I computed mean nearest-neighbour distance, density and minimum direct gap for 12 crystals of space group Amm2 with WC, using SIESTA. The results are in the table.

| crystal | mean nearest-neighbour distance (Å) | density (g/cm³) | minimum direct gap (eV) |
|---|---|---|---|
| BaTi2PbO6 | 2.06 | 7.1 | 1.74 |
| ScTaPb2O6 | 2.06 | 9.1 | 2.60 |
| TiSnPb2O6 | 2.06 | 8.5 | 2.02 |
| K2CuAuO4 | 2.07 | 4.5 | 0.87 |
| Sr2HfTiO6 | 2.08 | 6.4 | 2.87 |
| KLaTi2O6 | 2.09 | 5.2 | 2.04 |
| Ta3VSe10 | 2.36 | 5.1 | 0.25 |
| Al3InP4 | 2.40 | 3.0 | 1.38 |
| MgCd3S4 | 2.50 | 4.2 | 1.55 |
| Na5LiS6 | 2.51 | 2.0 | 1.53 |
| KYHf2S6 | 2.57 | 4.7 | 1.22 |
| MgCd3Se4 | 2.62 | 5.0 | 0.98 |

- A higher density tends to go with a smaller mean nearest-neighbour distance, though not in every case.
- Compare MgCd3Se4 and Al3InP4. The density of MgCd3Se4 is higher (5.0 g/cm³ against 3.0 g/cm³), but its mean nearest-neighbour distance, 2.62 Å, is larger than that of Al3InP4, 2.40 Å.
- I see one more departure in Ta3VSe10 and K2CuAuO4. Although Ta3VSe10 has the higher density at 5.1 g/cm³ (K2CuAuO4: 4.5 g/cm³), the mean nearest-neighbour distance of Ta3VSe10 is larger, at 2.36 Å compared with 2.07 Å for K2CuAuO4.